Results for point defects in crystals that contain cobalt: maximum shift of a host atom, outward shift of the neighbours and density of states near the Fermi level

We calculated the maximum shift of a host atom, outward shift of the neighbours and density of states near the Fermi level of 18 point defects in crystals that contain cobalt with PBE, running VASP, and the values are set out in the table below.

```
crystal      crystal structure                                                               defect  max. shift of a host atom (Å)  mean outward shift of neighbours (Å)  DOS within 0.4 eV of the Fermi level (states/eV per atom)
CoNi2Si6                 P-3m1                                  Si-on-Ni antisite, cell of 36 atoms                           0.10                                 0.096                                                      0.277
Co2SiO4                 spinel                                         Si vacancy, cell of 27 atoms                           0.45                                 0.445                                                      0.386
Co3NiSi8                 Pm-3m                                  Ni-on-Si antisite, cell of 24 atoms                           0.04                                 0.033                                                      0.409
MnCo2Ge                Heusler                                  Ge-on-Co antisite, cell of 32 atoms                           0.14                                 0.080                                                      0.409
Al3CoPtRh                 P4mm                                  Pt-on-Co antisite, cell of 24 atoms                           0.08                                 0.077                                                      0.428
AlCo                 CsCl type                                         Al vacancy, cell of 31 atoms                           0.04                                -0.009                                                      0.435
CoSi2                 fluorite                                         Si vacancy, cell of 23 atoms                           0.01                                -0.012                                                      0.453
Al5Co                     P2/m  Co vacancy, +2% biaxial strain in the (001) plane, cell of 23 atoms                           0.17                                 0.051                                                      0.454
CoNiB2                    Amm2                            B vacancy (site 2 of 2), cell of 23 atoms                           0.09                                -0.027                                                      0.517
CoCu2SiS4                I-42m                                         Si vacancy, cell of 31 atoms                           0.15                                 0.073                                                      0.545
CaCo2P2                 I4/mmm                                         Ca vacancy, cell of 24 atoms                           0.02                                -0.006                                                      0.634
Co2Cu2SbAs                P4mm                                  Cu-on-Sb antisite, cell of 24 atoms                           0.26                                -0.118                                                      0.653
Ti3Co3Si2Ge              P-62m                                  Ge-on-Si antisite, cell of 27 atoms                           0.06                                 0.039                                                      0.752
CoNiCu4                   R-3m                                  Ni-on-Co antisite, cell of 24 atoms                           0.01                                -0.009                                                      0.985
LuYCo4                   F-43m                                          Y vacancy, cell of 23 atoms                           0.58                                -0.063                                                      1.232
CoPd                      R-3m                                         Pd vacancy, cell of 31 atoms                           0.07                                -0.061                                                      1.290
Zr4CoAu                   I422                                  Co-on-Au antisite, cell of 24 atoms                           0.14                                -0.106                                                      1.336
TiNbCo4                  F-43m                                  Nb-on-Ti antisite, cell of 24 atoms                           0.02                                 0.009                                                      1.524
```

Of all the crystals listed, the Si vacancy in Co2SiO4 had the largest outward shift of the neighbours and the Cu-on-Sb antisite in Co2Cu2SbAs the smallest. In most cases, a crystal with a higher density of states near the Fermi level than another had a smaller outward shift of the neighbours.

An exception was found in the Ge-on-Si antisite in Ti3Co3Si2Ge and the Si vacancy in CoSi2. Although the density of states near the Fermi level was higher for the Ge-on-Si antisite in Ti3Co3Si2Ge (0.752 states/eV per atom) than for the Si vacancy in CoSi2 (0.453 states/eV per atom), the outward shift of the neighbours of the Ge-on-Si antisite in Ti3Co3Si2Ge was larger: 0.039 Å against -0.012 Å. Similarly, the Nb-on-Ti antisite in TiNbCo4 showed a higher density of states near the Fermi level than the Cu-on-Sb antisite in Co2Cu2SbAs (1.524 states/eV per atom and 0.653 states/eV per atom, respectively) and nevertheless an outward shift of the neighbours that was larger (0.009 Å and -0.118 Å). For the 6 crystals that contain silicon, the mean outward shift of the neighbours was 0.112 Å. For the rest of the table it was -0.015 Å.